Calculated bulk modulus and elastic constant C33 of crystals of space group P-6m2

We consider 18 crystals of space group P-6m2. Their bulk modulus and elastic constant C33, given in the table, are results of r2SCAN calculations carried out in the unnamed plane-wave code.

\begin{tabular}{lrr}
\hline
crystal & bulk modulus (GPa) & C33 (GPa) \\
\hline
WMo3N4 & 372.54 & 768.04 \\
Ta2MoN3 & 358.50 & 751.32 \\
HfMo3N4 & 328.61 & 541.77 \\
Ta2NbCN2 & 328.37 & 836.87 \\
ZrTaNb2N4 & 317.34 & 644.38 \\
ZrNb3N4 & 311.49 & 642.84 \\
HfNbN2 & 299.98 & 609.91 \\
ZrMoN2 & 293.50 & 432.65 \\
TaNbC2 & 291.53 & 746.50 \\
TiNb2CN2 & 291.10 & 775.00 \\
NbCo6Mo & 276.75 & 524.19 \\
NbAlC2 & 227.56 & 480.34 \\
SiC & 204.55 & 549.14 \\
TaNbP2 & 201.02 & 429.50 \\
Y2Sc2Si3 & 64.92 & 78.78 \\
RbGe2AsBr2 & 34.28 & 70.45 \\
RbSn2AsBr2 & 30.22 & 60.27 \\
RbPb2AsBr2 & 29.42 & 57.56 \\
\hline
\end{tabular}

- The bulk modulus ranges from 29.42 GPa for RbPb2AsBr2 to 372.54 GPa for WMo3N4.
- In most cases, the crystals whose bulk modulus is higher are also those whose elastic constant C33 is higher.
- Consider, as a counterexample, HfMo3N4 and TiNb2CN2. The bulk modulus is 328.61 GPa for HfMo3N4 and 291.10 GPa for TiNb2CN2, whereas the elastic constant C33 is 541.77 GPa and 775.00 GPa, so the elastic constant C33 of HfMo3N4 is lower despite its higher bulk modulus.
- A comparison of ZrMoN2 and TaNbC2 is instructive. Their bulk moduli nearly coincide, at 293.50 GPa and 291.53 GPa, while their elastic constants C33 are 432.65 GPa and 746.50 GPa.